**Films that contain chlorine, calculated electron affinity, band gap, mean nearest-neighbour distance and surface energy**

For 16 films that contain chlorine, the electron affinity, band gap, mean nearest-neighbour distance and surface energy given below were calculated with PBE, using the unnamed code.

| crystal | crystal structure | film | electron affinity (eV) | band gap (eV) | mean nearest-neighbour distance (Å) | surface energy (J/m²) |
|---|---|---|---|---|---|---|
| Na4MgTe2Cl2(100) | I4/mmm | 11.8 Å | 2.884 | 1.418 | 2.7640 | 0.121 |
| BiSeCl(010) | Pnma | 6.2 Å | 4.255 | 1.514 | 2.6698 | 0.344 |
| CsKPtBr3Cl3(11-20) | R3m | 11.2 Å | 4.943 | 1.678 | 2.6549 | 0.075 |
| PbSbClO2(100) | Cmcm | 5.7 Å | 4.253 | 1.980 | 2.2602 | 0.375 |
| NaCuCl2(11-20) | P3m1 | 8.1 Å | 2.537 | 2.050 | 2.3605 | 0.001 |
| Tl2SnCl6(111) | Fm-3m | 11.9 Å | 4.739 | 2.619 | 2.6634 | 0.025 |
| Li3AgBrCl3(100) | I4mm | 5.2 Å | 3.124 | 3.237 | 2.4339 | 0.103 |
| Na3ScCl6(010) | P2_1/c | 14.4 Å | 3.711 | 3.399 | 2.5578 | 0.247 |
| LaClO(100) | P4/nmm | 6.2 Å | 1.662 | 3.798 | 2.5629 | 0.681 |
| Cs2BrCl(10-10) | R-3m | 5.9 Å | 1.447 | 3.912 | 3.4478 | 0.145 |
| SrPbCl4(11-20) | R-3m | 5.0 Å | 2.906 | 4.081 | 2.7955 | 0.131 |
| RbCl(001) | rock salt | 16.7 Å | 1.304 | 4.701 | 3.3245 | 0.105 |
| RbKCl2(110) | P4/mmm | 19.7 Å | 1.294 | 4.766 | 3.2345 | 0.105 |
| CaClF(11-20) | P6_3/mmc | 5.9 Å | 1.878 | 4.831 | 2.3744 | 0.502 |
| SrClF(100) | P4/nmm | 8.3 Å | 1.516 | 5.106 | 2.6029 | 0.401 |
| Li2ClF(11-20) | P3m1 | 7.1 Å | 1.672 | 5.606 | 1.9412 | 0.024 |

The band gap is largest for Li2ClF(11-20), at 5.606 eV, and smallest for Na4MgTe2Cl2(100), at 1.418 eV. In general, the electron affinity is smaller where the band gap is larger. Although Tl2SnCl6(111) has a larger band gap than Na4MgTe2Cl2(100) (2.619 eV and 1.418 eV), its electron affinity of 4.739 eV is larger than the 2.884 eV of Na4MgTe2Cl2(100). Averaged over the 3 crystals that contain fluorine, the band gap is 5.181 eV. Over the other crystals it is 3.012 eV.